**Calculated values: band gap and surface energy of films that contain sodium**

The following 7 films that contain sodium are shown with band gap and surface energy. The calculations used PBEsol and were run in GPAW.

| crystal | crystal structure | film | band gap (eV) | surface energy (J/m²) |
|---|---|---|---|---|
| Na3I2Br(11-20) | P-6m2 | 6.5 Å | 3.532 | 0.21 |
| NaNbSe2(11-20) | P6_3/mmc | 3.5 Å | 0.000 | 0.91 |
| NaLiS2(010) | C2/m | 11.4 Å | 1.048 | 0.45 |
| NaBr(110) | rock salt | 12.5 Å | 3.663 | 0.29 |
| Na4SnS4(001) | P-42_1c | 6.9 Å | 2.135 | 0.39 |
| NaHg(001) | Cmcm | 10.3 Å | 0.000 | 0.32 |
| Na3AlP2(001) | Ibam | 9.0 Å | 1.029 | 0.56 |

NaNbSe2(11-20) has the highest surface energy in the table, 0.91 J/m². Na3I2Br(11-20) has the lowest surface energy, 0.21 J/m². The band gap and the surface energy tend to run opposite. A larger band gap usually comes with a lower surface energy. NaLiS2(010) and NaHg(001) go against this. The band gap of NaLiS2(010) is larger, 1.048 eV against 0.000 eV. Yet its surface energy is higher, 0.45 J/m² against 0.32 J/m².